Crystals that contain indium: volume per atom and formation energy

The table below gives the volume per atom and formation energy of 11 crystals that contain indium, calculated with r2SCAN in VASP. The mean atomic mass follows from the formula of each crystal and was not calculated.

```
crystal,structure,volume per atom (Å³),mean atomic mass (u),formation energy (eV/atom)
GaIn2Sb3,Cc,33.0,110.8,-0.221
In2CuSn3,P6_3/mmc,25.4,108.2,0.080
InCoSn2,P-6m2,21.9,102.8,0.118
MgIn2Se4,I-42m,28.7,81.4,-0.924
In3P2N,Pm,21.9,70.1,-0.177
Ga4In2As3P3,Cm,23.2,68.9,-0.426
In4B2As3P3,Cm,21.5,66.5,-0.132
Li2InCu,F-43m,15.4,48.1,-0.252
CsInMo2O8,P-3m1,20.2,47.3,-2.189
Sc3AlInN5,Cm,11.1,34.7,-1.513
ScAl6Ga4InN12,P1,11.4,32.0,-1.202
```

Of all the crystals listed, GaIn2Sb3 has the largest volume per atom (33.0 Å³) and Sc3AlInN5 the smallest (11.1 Å³). A larger volume per atom usually goes with a higher mean atomic mass in this table. This is a tendency, and it has exceptions. The tendency does not hold everywhere. Take Ga4In2As3P3 and InCoSn2: Ga4In2As3P3 has the larger volume per atom, 23.2 Å³ against 21.9 Å³, but its mean atomic mass of 68.9 u is lower than the 102.8 u of InCoSn2. It helps to group the crystals. Those that contain nitrogen, 3 in all, have a mean volume per atom of 14.8 Å³, while the others come to 23.7 Å³.